## Calculated maximum gap near the Fermi level and distance to the site's neighbours of point defects in crystals that contain oxygen

We calculated the maximum gap near the Fermi level and distance to the site's neighbours of 7 point defects in crystals that contain oxygen with HSE06, using the unnamed code, and collected the results in this table.

```
crystal,crystal structure,defect,max. gap near the Fermi level (eV),mean distance to neighbours (Å)
SiO2,C2/c,"Ge-doped, cell of 24 atoms",7.099,1.7260
RbReO4,I4_1/a,"Tc-doped, cell of 48 atoms",5.431,1.6997
HfO2,P2_1/c,"Ce-doped, cell of 24 atoms",4.008,2.2580
TiO2,P4_2/mnm,"Sn-doped, cell of 24 atoms",3.503,2.0395
SrTiO3,cubic perovskite,"Ce-doped, cell of 40 atoms",3.390,2.1188
Cu2O,Pn-3m,"Na-doped, cell of 24 atoms",2.003,2.1414
Ca3GeO,Pm-3m,"S-doped, cell of 40 atoms",0.535,2.5549
```

Among these, Ge-doped SiO2 has the largest maximum gap near the Fermi level (7.099 eV) and S-doped Ca3GeO has the smallest maximum gap near the Fermi level (0.535 eV). On the whole, a larger distance to the site's neighbours goes along with a smaller maximum gap near the Fermi level in this table. Ce-doped HfO2 and Ce-doped SrTiO3 go against the trend. With 2.2580 Å against 2.1188 Å, Ce-doped HfO2 has the larger distance to the site's neighbours, yet its maximum gap near the Fermi level of 4.008 eV is larger than the 3.390 eV of Ce-doped SrTiO3.